## Films with (001) faces that contain cobalt and their calculated mean nearest-neighbour distance and maximum atomic spin moment

For 9 films with (001) faces that contain cobalt, I calculated the mean nearest-neighbour distance and maximum atomic spin moment with PBEsol, using VASP 6.6.1. The values are collected below.

| crystal | crystal structure | film | mean nearest-neighbour distance (Å) | max. spin moment of an atom (μB) |
|---|---|---|---|---|
| Co2Si(001) | Pnma | 3.5 Å | 2.282 | 1.1 |
| Co2Cu2Ag(001) | C2/m | 4.3 Å | 2.429 | 1.9 |
| FeCoNiO3(001) | – | 13 Å, Ni at the surface | 2.056 | 3.7 |
| FeCo(001) | Cmme | 7.9 Å | 2.369 | 2.6 |
| MnCo(001) | – | 8 Å, Mn at the surface | 2.405 | 2.5 |
| CoCu5(001) | P2/m | 6.2 Å | 2.473 | 1.4 |
| Co(001) | Fd-3m | 7.5 Å | 2.303 | 1.8 |
| Co3Cu(001) | – | 8 Å, Cu at the surface | 2.388 | 1.7 |
| FeCoMoB4(001) | – | 12 Å, Fe at the surface | 1.933 | 1.6 |

Co2Si(001) shows the smallest maximum atomic spin moment (1.1 μB), and FeCoNiO3(001) the largest (3.7 μB). The mean nearest-neighbour distance does not follow the maximum atomic spin moment in any recognisable pattern here. The 3 crystals that contain iron have a mean maximum atomic spin moment of 2.6 μB, against 1.7 μB for the others.